Below are 8 crystals that contain sodium. Their minimum direct gaps were calculated with evGW0@r2SCAN. The program was VASP. These calculations start from structures relaxed with PBEsol. The column with the mean atomic mass needs no calculation. The formula determines it.

| crystal | structure | minimum direct gap (eV) | mean atomic mass (u) |
|---|---|---|---|
| Na2BH4ClO4 | P4/nmm | 8.4 | 13.4 |
| Na2AlH4ClO4 | P4/nmm | 8.3 | 14.7 |
| Na2GaH4ClO4 | P4/nmm | 7.8 | 18.3 |
| Na2ScH4ClO4 | P4/nmm | 7.6 | 16.2 |
| NaHS | Pmc2_1 | 6.1 | 18.7 |
| CsNa2P | Heusler | 2.3 | 52.5 |
| CsNa2Sb | Heusler | 2.0 | 75.2 |
| CsNa2As | Heusler | 1.8 | 63.5 |

The minimum direct gap and the mean atomic mass tend to move in opposite directions. There may be exceptions. Not every pair follows the trend. For Na2GaH4ClO4, the minimum direct gap is 7.8 eV and the mean atomic mass is 18.3 u. For Na2ScH4ClO4, they are 7.6 eV and 16.2 u. So Na2GaH4ClO4 has the larger minimum direct gap but the higher mean atomic mass. Whether all of these crystals can be made is not answered by such calculations. Some of them have only been studied on paper.